Films with (10-10) faces: surface energy, work function and density of states near the Fermi level

The surface energy, work function and density of states near the Fermi level were calculated for 6 films with (10-10) faces. The method is r2SCAN+D3(BJ)-ATM. The program is the unnamed code.

```
crystal,crystal structure,film,surface energy (J/m²),work function (eV),DOS within 0.2 eV of the Fermi level (states/eV per atom)
NbS(10-10),NiAs type,8.5 Å,1.24,4.201,0.55
CuPd3Sn4(10-10),P-3m1,10.7 Å,1.17,4.359,0.36
MoN(10-10),P6_3/mmc,4.9 Å,2.34,4.479,0.45
Al3Pt2(10-10),P-3m1,14.6 Å,2.27,4.675,0.21
Ru2B3(10-10),P6_3/mmc,10.0 Å,2.88,5.010,0.32
Ir3W(10-10),P6_3/mmc,9.5 Å,3.40,5.095,0.56
```

The largest value of the surface energy is 3.40 J/m², for Ir3W(10-10). The smallest is 1.17 J/m², for CuPd3Sn4(10-10). The work function and the surface energy tend to rise together. A larger work function mostly goes with a higher surface energy. CuPd3Sn4(10-10) is an exception. Its work function is larger than that of NbS(10-10) (4.359 eV against 4.201 eV). But its surface energy is lower: 1.17 J/m² against 1.24 J/m².